Films with (001) faces: electron affinity, minimum direct gap and ionisation energy

The table lists the electron affinity, minimum direct gap and ionisation energy of 11 films with (001) faces, as calculated with HSE06@PBE in GPAW. Structural relaxation was carried out in advance with PBE.

<table>
<tr><th>crystal</th><th>crystal structure</th><th>film</th><th>electron affinity (eV)</th><th>minimum direct gap (eV)</th><th>ionisation energy (eV)</th></tr>
<tr><td>ZrGeO4(001)</td><td>I4_1/a</td><td>10.7 Å</td><td>3.268</td><td>5.61</td><td>8.8</td></tr>
<tr><td>SiO2(001)</td><td>P4_32_12</td><td>7.1 Å</td><td>4.071</td><td>5.44</td><td>9.5</td></tr>
<tr><td>MgTa2O6(001)</td><td>P4_2/mnm</td><td>9.3 Å</td><td>4.286</td><td>4.61</td><td>8.9</td></tr>
<tr><td>TeO2(001)</td><td>P2_12_12_1</td><td>17.6 Å</td><td>3.628</td><td>4.19</td><td>7.8</td></tr>
<tr><td>MgS(001)</td><td>rock salt</td><td>15.7 Å</td><td>2.334</td><td>4.12</td><td>6.2</td></tr>
<tr><td>HfO2(001)</td><td>rutile</td><td>4.9 Å</td><td>1.909</td><td>4.12</td><td>6.0</td></tr>
<tr><td>AgCl(001)</td><td>rock salt</td><td>16.9 Å</td><td>4.206</td><td>3.78</td><td>6.7</td></tr>
<tr><td>NaBiO2(001)</td><td>C2/c</td><td>4.8 Å</td><td>2.190</td><td>3.63</td><td>5.8</td></tr>
<tr><td>LiInO2(001)</td><td>I4_1/amd</td><td>4.8 Å</td><td>4.469</td><td>2.49</td><td>6.5</td></tr>
<tr><td>CdAs(001)</td><td>Pbca</td><td>4.1 Å</td><td>3.414</td><td>1.82</td><td>5.0</td></tr>
<tr><td>SnSe2(001)</td><td>Fd-3m</td><td>5.5 Å</td><td>4.735</td><td>1.44</td><td>6.1</td></tr>
</table>

The ionisation energy ranges from 5.0 eV for CdAs(001) to 9.5 eV for SiO2(001). Where the minimum direct gap is larger, the ionisation energy is, as a rule, higher too.

This tendency is not followed by HfO2(001) and LiInO2(001). Although HfO2(001) has the larger minimum direct gap (4.12 eV against 2.49 eV), its ionisation energy is lower (6.0 eV against 6.5 eV). For the 7 crystals that contain oxygen, the ionisation energy averages 7.6 eV, whereas the remaining crystals average 6.0 eV.